All the values in the table below come from calculations, not measurements: PBE in VASP 6.6.1 was used to work out the change in volume per atom and density of states near the Fermi level of 17 point defects in crystals that contain titanium.

```
crystal,crystal structure,defect,change in volume (%),DOS within 0.4 eV of the Fermi level (states/eV per atom)
TiN,rock salt,"Hf-doped, cell of 32 atoms",1.65,0.408
HfTi3N4,P4/mmm,25% C,1.55,0.345
TiTaAl6,P4/mmm,"Sn-doped, cell of 32 atoms",1.55,0.299
TiNiSi2,P4/mmm,"Pd-doped, cell of 32 atoms",1.55,0.523
ZrTiSi2Ge2,P2,25% Hf,1.44,0.354
Ti2AlN,P6_3/mmc,"In-doped, cell of 32 atoms",1.22,0.464
ZrTi2N3,P-3m1,"Nb-doped, cell of 24 atoms",0.95,0.390
LiTiO2,P4/mmm,"H-doped, cell of 32 atoms",0.52,0.344
Hf3TiN4,Pm-3m,"C-doped, cell of 32 atoms",0.45,0.360
Ti5NbN6,P-3m1,4.17% C,0.28,0.427
Ti5C2N3,C2/m,"W-doped, cell of 30 atoms",0.19,0.339
Zr3HfTi2N6,Amm2,8.33% O,0.18,0.387
TiCrN2,P4/mmm,12.5% Fe,0.11,0.397
TiTaNbAl9,Fmm2,"Ga-doped, cell of 36 atoms",0.03,0.274
Ti4Al7Co,Pmmm,14.3% Zn,-0.70,0.673
ZrHfTi2N4,Cmmm,"V-doped, cell of 32 atoms",-1.70,0.429
Ti3TaSi8,C222,"Mn-doped, cell of 24 atoms",-2.06,0.368
```

Knowing the change in volume per atom of a crystal in this table tells us little about its density of states near the Fermi level. Of the crystals in the table, Ti4Al7Co with 14.3% Zn has the highest density of states near the Fermi level, at 0.673 states/eV per atom, and Ga-doped TiTaNbAl9 has the lowest, at 0.274 states/eV per atom.